**Calculated values of defect formation energy, outward shift of the neighbours and maximum shift of a host atom: point defects in crystals that contain antimony**

The following values of defect formation energy, outward shift of the neighbours and maximum shift of a host atom for 12 point defects in crystals that contain antimony are calculated, not measured. The calculations used PET-OMat-S as implemented in UPET.

| crystal | crystal structure | defect | defect formation energy (eV) | mean outward shift of neighbours (Å) | max. shift of a host atom (Å) |
|---|---|---|---|---|---|
| Ba2LaSbO6 | R-3 | Sb vacancy, cell of 39 atoms | 12.188 | 0.21 | 0.247 |
| AlIn2Sb2N | P3m1 | Al vacancy, cell of 23 atoms | 2.813 | 0.01 | 0.308 |
| GaSb | wurtzite | Sb vacancy, cell of 35 atoms | 2.614 | -0.14 | 0.939 |
| Al3Ga3SbAs5 | P3m1 | Ga vacancy (next to 3 As and 1 Sb), cell of 47 atoms | 2.435 | -0.27 | 0.477 |
| BiSbO4 | C2/c | Bi-on-Sb antisite, cell of 36 atoms | 2.387 | 0.11 | 0.145 |
| GaIn3Sb4 | I-42m | In vacancy (site 2 of 2), cell of 39 atoms | 1.946 | -0.47 | 0.469 |
| In3SbAs2 | P3m1 | In-on-As antisite (site 1 of 2), cell of 24 atoms | 1.582 | 0.13 | 0.221 |
| BiSbTe2Se | – | Te vacancy (next to 1 Bi and 2 Sb), sheet, cell of 19 atoms | 1.532 | -0.10 | 0.242 |
| ScPtSb | half-Heusler | Sc-on-Sb antisite, cell of 24 atoms | 1.351 | -0.08 | 0.081 |
| Al2SbAs | C222 | Sb-on-As antisite (site 2 of 2), cell of 24 atoms | 0.799 | 0.14 | 0.141 |
| InAu2SnSb2 | R3m | Sb vacancy (10-fold site), cell of 23 atoms | 0.126 | -0.11 | 0.240 |
| SnSb2Te2S2 | R-3m | Sn-on-Te antisite, cell of 28 atoms | -0.816 | -0.15 | 0.444 |

- Of the crystals listed, the Sb vacancy in Ba2LaSbO6 has the largest outward shift of the neighbours (0.21 Å) and the In vacancy in GaIn3Sb4 the smallest (-0.47 Å).
- As a rule, though not always, a larger outward shift of the neighbours comes with a smaller maximum shift of a host atom.
- The Sb vacancy in Ba2LaSbO6 and the Sc-on-Sb antisite in ScPtSb run against this trend. The outward shift of the neighbours of the Sb vacancy in Ba2LaSbO6 is larger (0.21 Å versus -0.08 Å), while its maximum shift of a host atom is larger (0.247 Å versus 0.081 Å).
- Likewise, the Al vacancy in AlIn2Sb2N has a larger outward shift of the neighbours than the Sb vacancy in InAu2SnSb2 (0.01 Å and -0.11 Å respectively), although its maximum shift of a host atom, 0.308 Å, is larger than the 0.240 Å found for the Sb vacancy in InAu2SnSb2.
- Crystals that contain gallium, of which there are 3, have a mean outward shift of the neighbours of -0.29 Å. The rest average 0.02 Å.

All defects are taken as neutral. Their energies refer to exchange of atoms with the pure elements.